Crystals that contain copper: density, volume per atom, density of states near the Fermi level and net spin moment per atom

In the table, 6 crystals that contain copper are given with their density, volume per atom, density of states near the Fermi level and net spin moment per atom, which were obtained from r2SCAN calculations in the unnamed plane-wave code.

| crystal | structure | density (g/cm³) | volume per atom (Å³) | DOS within 0.2 eV of the Fermi level (states/eV per atom) | net moment per atom (μB) |
|---|---|---|---|---|---|
| Ce2CuO4 | I4/mmm | 7.24 | 13.4 | 0.5 | 0.203 |
| TiCu2 | Cmcm | 7.31 | 13.3 | 0.6 | 0.362 |
| Nd2CuO4 | I4/mmm | 7.50 | 13.2 | 1.2 | 0.821 |
| Gd2CuO4 | I4/mmm | 8.22 | 12.8 | 0.1 | 2.008 |
| AlCoCuRu | P4mm | 8.49 | 12.3 | 0.7 | 0.547 |
| CoCu | CsCl type | 9.11 | 11.2 | 0.9 | 0.903 |

A tendency can be seen for the volume per atom to be smaller in crystals whose net spin moment per atom is larger. An exception is found for Nd2CuO4 and AlCoCuRu: the net spin moment per atom of Nd2CuO4 is larger (0.821 μB against 0.547 μB), yet its volume per atom is larger (13.2 Å³ against 12.3 Å³). Of all crystals in the table, Ce2CuO4 has the smallest net spin moment per atom (0.203 μB) and Gd2CuO4 the largest (2.008 μB).